Calculated mean nearest-neighbour distance, density and formation energy for crystals of space group P-6

The table below lists the mean nearest-neighbour distance, density and formation energy of 18 crystals of space group P-6, calculated with SevenNet-0 in SevenNet 0.13.0. The mean atomic mass follows from the formula alone and is not computed.

```
crystal      mean nearest-neighbour distance (Å)  density (g/cm³)  formation energy (eV/atom)  mean atomic mass (u)
LaSmCl6                                    2.909            3.953                      −2.443                    63
MgCdPt4                                    2.831           15.409                      −0.406                   153
NaMgPt4                                    2.809           14.220                      −0.377                   138
Ba2CuTe3                                   2.801            4.161                      −0.988                   120
Ca3Ag3AsP2                                 2.782            5.166                      −0.757                    65
LiMgPt4                                    2.767           14.648                      −0.549                   135
Ba2MgS3                                    2.621            2.812                      −1.632                    66
Ti3Co3SiGe2                                2.423            6.722                      −0.719                    55
HfTaN2                                     2.153           13.309                      −1.259                    97
ZrTaVN3                                    2.137            8.840                      −1.014                    61
HfWN2                                      2.134           14.063                      −0.788                    98
HfTaVN3                                    2.123           11.031                      −1.028                    75
Ta2Nb2VMoN6                                2.066            9.514                      −0.744                    65
TiTaN2                                     2.066            9.669                      −1.216                    64
TaAlN2                                     2.055            9.297                      −0.835                    59
TiTaVN3                                    2.033            8.272                      −1.056                    54
Ge3Sn3N8                                   1.915            5.459                       0.103                    49
Si3Ge3N8                                   1.775            4.240                      −0.624                    30
```

- As a rule, though not without exception, a crystal with a higher mean atomic mass also has a larger mean nearest-neighbour distance.
- An exception: HfWN2 has a higher mean atomic mass than LaSmCl6 (98 u and 63 u), but the mean nearest-neighbour distance of HfWN2, 2.134 Å, is smaller than that of LaSmCl6, 2.909 Å.
- Another counterexample follows from the values for Ta2Nb2VMoN6 and Ti3Co3SiGe2. The mean atomic mass is 65 u for Ta2Nb2VMoN6 and 55 u for Ti3Co3SiGe2, and the mean nearest-neighbour distance is 2.066 Å for Ta2Nb2VMoN6 and 2.423 Å for Ti3Co3SiGe2, so Ta2Nb2VMoN6 has the higher mean atomic mass but its mean nearest-neighbour distance is smaller.
- The series TiTaVN3 2.033 Å, ZrTaVN3 2.137 Å, HfTaVN3 2.123 Å varies only one element down a group of the periodic table. The mean nearest-neighbour distance does not move consistently in either direction.